### Calculated distance to the site's neighbours, change in volume per atom and gap between filled and empty levels of point defects in crystals that contain germanium

For 6 point defects in crystals that contain germanium, the distance to the site's neighbours, change in volume per atom and gap between filled and empty levels were calculated with rVV10, using the unnamed code, and the results are collected in the following table.

| crystal | crystal structure | defect | mean distance to neighbours (Å) | change in volume (%) | gap between filled and empty levels (eV) |
|---|---|---|---|---|---|
| GaGe2SbTe4Se | P3m1 | Sn-doped, cell of 36 atoms | 3.1460 | −0.2 | 0.0 |
| Sc2GeSb2Te7 | P3m1 | I-doped, cell of 36 atoms | 3.0615 | 0.9 | 0.0 |
| GeS2 | P4_2/nmc | I-doped, cell of 24 atoms | 2.7471 | 5.6 | 0.0 |
| ScGe2SbTe5 | P3m1 | Se-doped, cell of 36 atoms | 2.8328 | −0.8 | 0.3 |
| PdGeS3 | C2/m | 16.7% Pt | 2.3659 | 0.2 | 1.0 |
| GeS | Pnma | Se-doped, cell of 32 atoms | 2.6107 | 0.9 | 1.3 |

If the crystals that contain sulfur are taken separately, 3 in number, their mean gap between filled and empty levels is found to be 0.8 eV, compared with 0.1 eV for the remainder. Crystals with a larger gap between filled and empty levels are generally found to have a smaller distance to the site's neighbours, although the trend is not followed in every case. If Se-doped ScGe2SbTe5 is compared with I-doped GeS2, the tendency is seen to be reversed. The gap between filled and empty levels of Se-doped ScGe2SbTe5 (0.3 eV) is larger than that of I-doped GeS2 (0.0 eV), whereas its distance to the site's neighbours (2.8328 Å) is larger than that of I-doped GeS2 (2.7471 Å).